# Values of density and Debye temperature in crystals of three elements

This table covers 11 crystals of three elements. Their density and Debye temperature were obtained from calculations with LDA in CP2K. The column for mean atomic mass reflects only the formula of each crystal, not any calculated property.

| crystal | mean atomic mass (u) | density (g/cm³) | elastic Debye temperature (K) |
|---|---|---|---|
| Mg3Se2S (Imm2) | 44 | 2.9 | 280.12 |
| Ca3AsBr3 (Pm-3m) | 62 | 3.7 | 294.49 |
| Al2SbAs (R3m) | 63 | 4.1 | 335.04 |
| BSbO4 (I-4) | 33 | 4.3 | 314.62 |
| TiSiO4 (Cmmm) | 23 | 4.4 | 945.98 |
| In3As2P (Imm2) | 88 | 5.4 | 260.04 |
| Ti2SiGe (C2/m) | 49 | 5.6 | 454.30 |
| Cd2HgS3 (P3m1) | 87 | 5.9 | 199.43 |
| In2BiAs (I-42d) | 128 | 6.7 | 189.49 |
| Hg2TeS (P-4m2) | 140 | 8.0 | 131.72 |
| Hg2SeS (R-3m) | 128 | 10.1 | 194.59 |

The Debye temperature ranges from 131.72 K for Hg2TeS to 945.98 K for TiSiO4. On the whole, the Debye temperature falls as the mean atomic mass rises, though the trend admits exceptions. Al2SbAs has a higher mean atomic mass than Mg3Se2S (63 u against 44 u), yet its Debye temperature is higher, at 335.04 K against 280.12 K.